### Comparing density of states near the Fermi level and Fermi velocity across crystals of four elements

Here we have calculated the density of states near the Fermi level and Fermi velocity for 14 crystals of four elements, using r2SCAN as the method and Quantum ESPRESSO 7.5 as the program, and collected the results in a table. The structures used here were not relaxed with the same method but had been relaxed beforehand with PBE. The mean atomic mass is listed only for comparison, since it can be found from the formula without any calculation.

| crystal | structure | DOS within 0.2 eV of the Fermi level (states/eV per atom) | mean Fermi velocity (×10⁵ m/s) | mean atomic mass (u) |
|---|---|---|---|---|
| CoNiPtRu | Pmmm | 0.4 | 4.990 | 103.44 |
| YVCoAu | Amm2 | 0.6 | 2.568 | 98.94 |
| FeCoNiPt | Pmmm | 0.6 | 3.891 | 92.14 |
| MnFeNiPt | Pmmm | 0.5 | 5.069 | 91.14 |
| TiAlCoIr | Pmmm | 0.4 | 4.267 | 81.50 |
| TaAlCoNi | P4mm | 0.6 | 3.720 | 81.39 |
| WMoSiN | Pmm2 | 0.4 | 3.729 | 80.47 |
| YVCoAg | Amm2 | 0.6 | 2.155 | 76.66 |
| FeCoNiPd | Pmmm | 0.6 | 3.936 | 69.97 |
| MnFeNiPd | Pmmm | 0.5 | 4.880 | 68.97 |
| MnCoNiRu | Pmmm | 1.1 | 2.923 | 68.41 |
| NbAlCoNi | P4mm | 0.6 | 3.865 | 59.38 |
| TiAlCoNi | P4mm | 0.4 | 4.432 | 48.12 |
| CrFeCN | P3m1 | 0.8 | 3.222 | 33.46 |

The Fermi velocity and the density of states near the Fermi level generally move in opposite directions here: where the Fermi velocity is higher, the density of states near the Fermi level is usually lower. An exception can be found in MnFeNiPt and TiAlCoIr. With 5.069 ×10⁵ m/s, MnFeNiPt has a higher Fermi velocity than TiAlCoIr with 4.267 ×10⁵ m/s, yet its density of states near the Fermi level (0.5 states/eV per atom) is higher than the density of states near the Fermi level of TiAlCoIr (0.4 states/eV per atom). Another case worth looking at is FeCoNiPd, whose Fermi velocity of 3.936 ×10⁵ m/s is higher than the 3.729 ×10⁵ m/s of WMoSiN, while its density of states near the Fermi level of 0.6 states/eV per atom is nevertheless higher than the 0.4 states/eV per atom we find for WMoSiN. Reading down the column, we find that the Fermi velocity is highest for MnFeNiPt, at 5.069 ×10⁵ m/s, and lowest for YVCoAg, at 2.155 ×10⁵ m/s. Among the crystals listed, 3 contain platinum. Their Fermi velocity averages 4.650 ×10⁵ m/s, compared with 3.609 ×10⁵ m/s for the others. These results do not tell us whether all of the crystals can really be made. Some of them have so far appeared only in calculations.